## Screening films that contain magnesium by minimum direct gap, electron affinity and ionisation energy

For each of 7 films that contain magnesium, we calculated the minimum direct gap, electron affinity and ionisation energy with PW91, using GPAW. Before these calculations, all structures were relaxed with a different method, r2SCAN.

| crystal | crystal structure | film | minimum direct gap (eV) | electron affinity (eV) | ionisation energy (eV) |
|---|---|---|---|---|---|
| MgF2(001) | rutile | 6.0 Å | 6.280 | 2.0 | 8.29 |
| Mg2SeS(11-20) | – | 8 Å, S at the surface | 3.037 | 3.4 | 6.48 |
| Mg3P2(111) | Pn-3m | 13.8 Å | 1.301 | 2.9 | 4.17 |
| MgAl2C2(10-11) | P-3m1 | 10.5 Å | 1.924 | 1.9 | 3.60 |
| Mg2TeSe(11-20) | – | 8 Å, Te at the surface | 2.707 | 3.5 | 6.15 |
| MgO(11-20) | wurtzite | 16.5 Å | 3.272 | 2.4 | 5.66 |
| MgSe(11-20) | – | 8 Å, Se at the surface | 2.869 | 3.5 | 6.41 |

On the whole, the larger the minimum direct gap, the higher the ionisation energy. The rule does not hold for every pair. Although MgO(11-20) has the larger minimum direct gap (3.272 eV, compared with 2.869 eV for MgSe(11-20)), its ionisation energy of 5.66 eV is lower than the 6.41 eV of MgSe(11-20). Mg3P2(111) and MgF2(001) mark the lower and upper limits of the minimum direct gap, with 1.301 eV and 6.280 eV respectively.